## Films with (100) faces: surface energy, density of states near the Fermi level and work function

Calculated values of surface energy, density of states near the Fermi level and work function are given below for 19 films with (100) faces. All calculations used PBEsol and were run in VASP 6.6.1.

| crystal | crystal structure | film | surface energy (J/m²) | DOS within 0.2 eV of the Fermi level (states/eV per atom) | work function (eV) |
|---|---|---|---|---|---|
| HfV3(100) | Cmmm | 9.2 Å | 2.11 | 1.26 | 3.57 |
| AlSb(100) | I-4m2 | 21.7 Å | 0.53 | 0.35 | 4.23 |
| CoB(100) | Pnma | 7.6 Å | 3.51 | 0.66 | 4.43 |
| PdSe2(100) | Pa-3 | 12.4 Å | 0.36 | 0.46 | 4.91 |
| FeCo(100) | Cmmm | 9.7 Å | 2.91 | 1.11 | 4.15 |
| CaGa(100) | Cmcm | 3.9 Å | 0.74 | 0.50 | 2.34 |
| Al4Ag(100) | C2/m | 4.1 Å | 1.05 | 0.41 | 4.06 |
| RhO2(100) | rutile | 11.2 Å | 1.82 | 0.84 | 6.39 |
| TiGa3(100) | I4/mmm | 3.7 Å | 1.64 | 0.86 | 4.15 |
| W3Si5Ge(100) | Fmm2 | 6.8 Å | 2.42 | 0.71 | 4.43 |
| Sc5GeTe4(100) | I4/m | 9.1 Å | 0.86 | 0.63 | 3.40 |
| MoAs2(100) | C2/m | 11.9 Å | 1.34 | 0.58 | 4.55 |
| TiSi2(100) | Fddd | 3.6 Å | 2.20 | 0.65 | 3.95 |
| IrO2(100) | rutile | 6.7 Å | 2.23 | 0.78 | 6.29 |
| HfTi3(100) | Imm2 | 4.5 Å | 2.00 | 1.76 | 3.40 |
| NbW(100) | Cmmm | 9.6 Å | 3.67 | 1.25 | 3.97 |
| SrAu2As2(100) | P4/nmm | 6.8 Å | 0.62 | 0.36 | 4.29 |
| CoAgSn2(100) | Pmn2_1 | 7.8 Å | 0.70 | 0.74 | 4.11 |
| SrPtGe3(100) | I4mm | 4.5 Å | 0.89 | 0.68 | 4.05 |

The density of states near the Fermi level ranges from 0.35 states/eV per atom for AlSb(100) to 1.76 states/eV per atom for HfTi3(100). A higher density of states near the Fermi level tends to go with a higher surface energy, although not in every case.

Compare TiGa3(100) with CoB(100): density of states near the Fermi level 0.86 states/eV per atom against 0.66 states/eV per atom, surface energy 1.64 J/m² against 3.51 J/m². Here the higher density of states near the Fermi level comes with a lower surface energy, contrary to the tendency. Another departure from the trend is seen with CoAgSn2(100) and MoAs2(100). The density of states near the Fermi level of CoAgSn2(100) is higher than that of MoAs2(100) (0.74 states/eV per atom against 0.58 states/eV per atom), but the surface energy of CoAgSn2(100) is lower, at 0.70 J/m² compared with 1.34 J/m². HfV3(100) and NbW(100) have nearly the same density of states near the Fermi level (1.26 states/eV per atom and 1.25 states/eV per atom) but clearly different surface energies (2.11 J/m² and 3.67 J/m²).